# Crystals that contain boron: bulk modulus, mean nearest-neighbour distance and elastic constant C44

The table below has 11 crystals that contain boron in it. The columns are bulk modulus, mean nearest-neighbour distance and elastic constant C44. None of it is measured. It all comes from optB88-vdW runs in CP2K.

| crystal | structure | bulk modulus (GPa) | mean nearest-neighbour distance (Å) | C44 (GPa) |
|---|---|---|---|---|
| InBSb2 | R3m | 48 | 2.473 | 22.88 |
| BP | P6_3/mmc | 71 | 1.855 | 6.80 |
| Al3BAs2P2 | P3m1 | 82 | 2.270 | 40.41 |
| B2PN | P-6m2 | 90 | 1.686 | 9.33 |
| BaB6 | Pm-3m | 144 | 1.955 | 108.25 |
| SrB6 | Pm-3m | 148 | 1.892 | 74.83 |
| BP | zinc blende | 159 | 1.973 | 185.69 |
| HfB | rock salt | 172 | 2.417 | 58.17 |
| TiB | rock salt | 173 | 2.268 | 46.23 |
| LaB6 | Pm-3m | 173 | 1.861 | 88.74 |
| B2PN | R3m | 211 | 1.700 | 182.58 |

Put the elastic constant C44 next to the bulk modulus. Mostly, when one goes up, so does the other. The trend isn't perfect. Compare BaB6 with TiB. Elastic constant C44: 108.25 GPa and 46.23 GPa. Bulk modulus: 144 GPa and 173 GPa. So BaB6 has the higher elastic constant C44, but its bulk modulus is lower. Put BP (zinc blende) and LaB6 side by side as well. Elastic constant C44: 185.69 GPa for BP (zinc blende), 88.74 GPa for LaB6. So BP (zinc blende) is the one with the higher elastic constant C44. Bulk modulus: 159 GPa for BP (zinc blende), 173 GPa for LaB6. Here the bulk modulus of BP (zinc blende) is the lower one. The elastic constant C44 runs from 6.80 GPa for BP (P6_3/mmc) up to 185.69 GPa for BP (zinc blende).